Below are the mean nearest-neighbour distance and elastic constant C13 of 15 crystals of space group P-62m. They come from PBE calculations in the unnamed plane-wave code. The column for mean atomic mass is derived from the formula rather than calculated.

```
crystal      mean nearest-neighbour distance (Å)  mean atomic mass (u)  C13 (GPa)
LaMgTl                                     3.154                 122.5      32.40
Rb5AgSe3                                   3.101                  85.8       0.53
Rb5AuSe3                                   3.089                  95.7       0.63
CaLiAs                                     2.839                  40.6      23.29
Zr12MnNiTe4                                2.812                  95.5      76.78
Mg6Si2B                                    2.638                  23.6      37.58
MgAgP                                      2.637                  54.4      46.33
MgCuP                                      2.496                  39.6      51.49
AlNi6Sn2                                   2.458                  68.5     115.13
PdPtSi                                     2.458                 109.9     164.14
Ni6Sn2P                                    2.343                  69.0     117.18
Ni6Sn2C                                    2.276                  66.8     134.39
ZrHf5N6                                    2.271                  89.0     118.26
TaNb5N6                                    2.230                  60.8     133.05
ZrTa2N3                                    2.156                  82.5     136.29
```

The elastic constant C13 ranges from 0.53 GPa for Rb5AgSe3 to 164.14 GPa for PdPtSi. In most cases, a larger mean nearest-neighbour distance goes with a lower elastic constant C13. Compare PdPtSi with ZrHf5N6. The mean nearest-neighbour distance of PdPtSi is larger, at 2.458 Å against 2.271 Å. But its elastic constant C13 is higher, at 164.14 GPa against 118.26 GPa. The mean elastic constant C13 is 129.20 GPa among the 3 crystals that contain nitrogen and 66.66 GPa among the remaining ones. The mean nearest-neighbour distance of MgCuP (2.496 Å) is close to that of PdPtSi (2.458 Å). The elastic constant C13, however, is 51.49 GPa for MgCuP and 164.14 GPa for PdPtSi.